Films with (111) faces: surface energy and mean nearest-neighbour distance

For 7 films with (111) faces, the table gives the surface energy and mean nearest-neighbour distance. These are calculated values, obtained with MACE-MPA-0 in MACE 0.3.16.

```
crystal     crystal structure    film  surface energy (J/m²)  mean nearest-neighbour distance (Å)
K(111)                    bcc   7.6 Å                    0.1                                 4.58
Li3As(111)         Cu3Au type  11.4 Å                    0.4                                 2.73
Ni3Pd(111)         Cu3Au type   8.4 Å                    1.9                                 2.51
FeNi3(111)         Cu3Au type   8.2 Å                    2.3                                 2.45
Co(111)                   fcc   4.0 Å                    2.2                                 2.45
Fe3Pt(111)         Cu3Au type   4.3 Å                    1.8                                 2.54
Ni(111)                   fcc   4.1 Å                    1.9                                 2.45
```

In most of the table, the mean nearest-neighbour distance falls as the surface energy rises, so that a higher surface energy tends to come with a smaller mean nearest-neighbour distance.